Results for crystals of space group Immm that contain carbon: lattice parameter b and transverse speed of sound

Runs in UPET with PET-MAD-S 1.6 gave the lattice parameter b and transverse speed of sound of the 14 crystals of space group Immm that contain carbon listed in the table.

```
crystal    b (Å)  transverse speed of sound (km/s)
HfTa2C3   4.5125                             3.237
Ta2NbC3   4.4665                             3.366
Hf3CN2    4.5636                             3.426
Hf2TaC3   4.5677                             3.499
Hf2VCN2   4.3956                             3.508
TaNb2C3   4.4776                             3.553
Ta2VC3    4.3857                             3.657
TaV2C3    4.2938                             3.799
ZrHf4C5   4.6561                             3.883
HfTi2CN2  4.4215                             4.461
Nb2VC3    4.4054                             4.707
NbV2C3    4.3105                             4.717
TiV2C3    4.2102                             5.482
Ti2VC3    4.2844                             5.643
```

Crystals with a larger lattice parameter b mostly had a lower transverse speed of sound. One case ran the other way: ZrHf4C5, with the larger lattice parameter b (4.6561 Å against 4.4665 Å for Ta2NbC3), had a transverse speed of sound of 3.883 km/s, higher than the 3.366 km/s of Ta2NbC3. For HfTi2CN2 and Ta2VC3 the tendency did not hold either. The lattice parameter b was 4.4215 Å for HfTi2CN2 and 4.3857 Å for Ta2VC3, so the lattice parameter b of HfTi2CN2 was larger. The transverse speed of sound was 4.461 km/s for HfTi2CN2 and 3.657 km/s for Ta2VC3, so the transverse speed of sound of HfTi2CN2 was higher. TaV2C3 and Ti2VC3 had nearly the same lattice parameter b (4.2938 Å and 4.2844 Å) but clearly different values of transverse speed of sound (3.799 km/s and 5.643 km/s).